Here we look at 7 crystals of space group P4/mmm. Their formation energy and bulk modulus, as listed below, are results of calculations with PBE+D3(BJ), performed in CP2K 2026.2.

```
crystal    formation energy (eV/atom)  bulk modulus (GPa)
RbSnIBr2                      -1.3080                  20
Ba2CaPbO                      -1.4471                  40
Ba2SrPbO                      -1.4569                  39
BaSr2PbO                      -1.4767                  41
RbSrIBr2                      -2.0537                  17
CsRbCl2                       -2.0807                  18
SrCaGe2O6                     -2.2266                 161
```

We find no clear connection between bulk modulus and formation energy among these crystals. Averaged over the 3 crystals that contain lead, the formation energy comes to -1.4602 eV/atom, compared with -1.9173 eV/atom for the others.